### Density, volume per atom, degree of spin polarisation near the Fermi level and density of states near the Fermi level of crystals of space group P4/mmm

For 6 crystals of space group P4/mmm I calculated the density, volume per atom, degree of spin polarisation near the Fermi level and density of states near the Fermi level with LDA, running the calculations in SIESTA. The table lists the results.

```
crystal    density (g/cm³)  volume per atom (Å³)  degree of spin polarisation (%)  DOS within 0.2 eV of the Fermi level (states/eV per atom)
MnSn2                  7.7                 20.91                              6.1                                                       0.81
ScCrGa2                6.5                 15.05                             12.1                                                       0.76
Mn6InSnC2              8.7                 11.19                             39.7                                                       0.79
Mn6GaSnC2              8.3                 10.78                             37.8                                                       0.79
Mn6AlSnC2              7.7                 10.78                             37.4                                                       0.77
CoNi                   9.7                 10.03                             70.3                                                       1.12
```

The degree of spin polarisation near the Fermi level is highest for CoNi, at 70.3 %, and lowest for MnSn2, at 6.1 %. As a rule, the density is higher where the degree of spin polarisation near the Fermi level is higher, though not in every case. ScCrGa2 has a higher degree of spin polarisation near the Fermi level than MnSn2 (12.1 % against 6.1 %), yet its density is lower (6.5 g/cm³ against 7.7 g/cm³).